7 crystals of space group P-4m2 that contain sulfur listed. Their band gap, static permittivity and refractive index were calculated with PBE, run in VASP.

```
crystal  band gap (eV)  static relative permittivity  long-wavelength refractive index
MgZnS2            2.55                             8                             2.212
CdZnS2            1.36                            10                             2.474
Mg2SeS            2.75                             7                             2.084
Be2SeS            2.51                             8                             2.377
Zn2SeS            1.48                            10                             2.571
Mg4Te3S           2.08                             8                             2.299
ZnBeS2            3.18                             9                             2.365
```

Where the refractive index is higher, the band gap is mostly smaller. ZnBeS2 is an exception with respect to MgZnS2. Its refractive index is higher (2.365 against 2.212), but its band gap is larger (3.18 eV against 2.55 eV).